The elastic constant C12 and elastic constant C33 of crystals of space group I4/mmm that contain aluminium, as calculated

The table lists elastic constant C12 and elastic constant C33 for 11 crystals of space group I4/mmm that contain aluminium. I calculated every value with PBE, running VASP 6.6.1.

| crystal | C12 (GPa) | C33 (GPa) |
|---|---|---|
| Al3Mo | 178.79 | 255.8 |
| Al2Pt | 154.97 | 342.4 |
| Al2Co | 146.28 | 202.0 |
| Al3Mo2 | 141.50 | 252.2 |
| TaAl3 | 96.67 | 276.0 |
| VAl3 | 93.95 | 261.1 |
| TiAl3 | 84.44 | 215.2 |
| TiAl2Co2 | 74.05 | 164.7 |
| ZrAl3 | 64.91 | 203.4 |
| Al2CoNi | 43.12 | 191.5 |
| LiAl3 | 26.33 | 101.5 |

In terms of elastic constant C12, the range runs from 26.33 GPa for LiAl3 up to 178.79 GPa for Al3Mo. Broadly speaking, a crystal with a higher elastic constant C33 also has a higher elastic constant C12, but the pattern is not strict. VAl3 doesn't follow this. Its elastic constant C33 is higher than that of Al2Co (261.1 GPa against 202.0 GPa), yet its elastic constant C12, 93.95 GPa, is lower than the 146.28 GPa of Al2Co. TaAl3 and Al3Mo are another exception: TaAl3 has the higher elastic constant C33 (276.0 GPa against 255.8 GPa), yet its elastic constant C12 is lower than that of Al3Mo (96.67 GPa against 178.79 GPa).